**Maximum gap near the Fermi level and defect formation energy of silver vacancies**

Here are 9 silver vacancies with their maximum gap near the Fermi level and defect formation energy. The values come from r2SCAN calculations run in VASP 6.6.1.

```
crystal     crystal structure                                      defect  max. gap near the Fermi level (eV)  defect formation energy (eV)
AgBr                rock salt                Ag vacancy, cell of 31 atoms                               1.382                         -0.51
CuAgBr2                 P-4m2                Ag vacancy, cell of 31 atoms                               1.104                         -0.18
SrAgAs               P6_3/mmc                Ag vacancy, cell of 23 atoms                               0.239                          0.41
CdAg2GeTe4                I-4  Ag vacancy (site 1 of 2), cell of 31 atoms                               0.473                          0.66
AgCl                rock salt                Ag vacancy, cell of 31 atoms                               1.622                          0.68
Ga2Ag2Te3S                 C2                Ag vacancy, cell of 31 atoms                               1.058                          0.79
AgGaS2                  I-42d                Ag vacancy, cell of 31 atoms                               1.711                          1.19
BaAg2O2              I4_1/amd                Ag vacancy, cell of 29 atoms                               2.263                          1.36
Ag2ReTcO8                 I-4  Ag vacancy (site 1 of 2), cell of 23 atoms                               2.085                          1.89
```

The largest maximum gap near the Fermi level belongs to the Ag vacancy in BaAg2O2 (2.263 eV), the smallest to the Ag vacancy in SrAgAs (0.239 eV). Crystals with a larger maximum gap near the Fermi level mostly have a higher defect formation energy as well, though not in every case. This does not hold for the Ag vacancy in AgBr and the Ag vacancy in CdAg2GeTe4, though: the maximum gap near the Fermi level of the Ag vacancy in AgBr is larger (1.382 eV compared with 0.473 eV), yet its defect formation energy is lower than that of the Ag vacancy in CdAg2GeTe4 (-0.51 eV compared with 0.66 eV). The defects are neutral, and their energies refer to atoms exchanged with the pure elements.